Listed here are 7 films that contain arsenic with their ionisation energy, mean nearest-neighbour distance and band gap. All values were calculated with PBEsol in VASP 6.6.1.

<table>
<tr><th>crystal</th><th>crystal structure</th><th>film</th><th>ionisation energy (eV)</th><th>mean nearest-neighbour distance (Å)</th><th>band gap (eV)</th></tr>
<tr><td>KSr2AsI2(11-20)</td><td>P-6m2</td><td>6.7 Å</td><td>2.66</td><td>3.168</td><td>0.225</td></tr>
<tr><td>ZnSnSbAs(110)</td><td>–</td><td>9 Å, As at the surface</td><td>4.75</td><td>2.562</td><td>0.272</td></tr>
<tr><td>InAs(110)</td><td>zinc blende</td><td>10.9 Å</td><td>4.87</td><td>2.624</td><td>0.629</td></tr>
<tr><td>Ga3In2As3P2(010)</td><td>Imm2</td><td>4.1 Å</td><td>4.98</td><td>2.399</td><td>1.131</td></tr>
<tr><td>In2SbAs(11-20)</td><td>R3m</td><td>4.5 Å</td><td>4.96</td><td>2.647</td><td>1.253</td></tr>
<tr><td>Ga2In2SbAsP2(11-20)</td><td>–</td><td>8 Å, Sb at the surface</td><td>5.03</td><td>2.443</td><td>1.253</td></tr>
<tr><td>GaIn2As3(100)</td><td>Imm2</td><td>4.2 Å</td><td>5.14</td><td>2.474</td><td>1.506</td></tr>
</table>

For band gap, the extremes are GaIn2As3(100) with 1.506 eV and KSr2AsI2(11-20) with 0.225 eV. There is a tendency for the ionisation energy to be higher where the band gap is larger. One case against the tendency: In2SbAs(11-20), with a larger band gap than Ga3In2As3P2(010) (1.253 eV against 1.131 eV), has an ionisation energy of 4.96 eV, which is lower than the 4.98 eV of Ga3In2As3P2(010). Averaged over the 3 crystals that contain gallium, the band gap is 1.297 eV, compared with 0.595 eV for the rest.